**The distance to the site's neighbours and change in volume per atom of point defects in crystals that contain oxygen**

Below, the distance to the site's neighbours and change in volume per atom of 8 point defects in crystals that contain oxygen are shown. These values were obtained from LDA calculations in VASP.

| crystal | crystal structure | defect | mean distance to neighbours (Å) | change in volume (%) |
|---|---|---|---|---|
| BaTiO3 | Amm2 | 25% Ni, +1% biaxial strain in the (001) plane | 1.95 | -1.68 |
| Mg5ZnO6 | Amm2 | 10% Li | 2.05 | -1.16 |
| Ba2CaIrO6 | Fm-3m | Sr-doped, cell of 30 atoms | 2.89 | -0.87 |
| Re3MoO12 | Cmmm | 4.17% H | 1.90 | -0.27 |
| Sr2TiMnO6 | Fm-3m | N-doped, cell of 40 atoms | 1.87 | 0.25 |
| Li2NbBiO6 | R3 | Zr-doped, cell of 40 atoms | 2.09 | -0.76 |
| Mg3Zn2CdO6 | P3m1 | Ni-doped, cell of 36 atoms | 1.94 | -0.26 |
| Sr2CuO4 | I4/mmm | Ni-doped, cell of 35 atoms | 1.87 | -0.41 |

Crystals with a larger change in volume per atom mostly have a smaller distance to the site's neighbours. This is a tendency, not a strict rule. One exception is Sr-doped Ba2CaIrO6 compared with BaTiO3 with 25% Ni: Sr-doped Ba2CaIrO6 has the larger change in volume per atom of the two (-0.87 % against -1.68 %), yet its distance to the site's neighbours is larger (2.89 Å against 1.95 Å).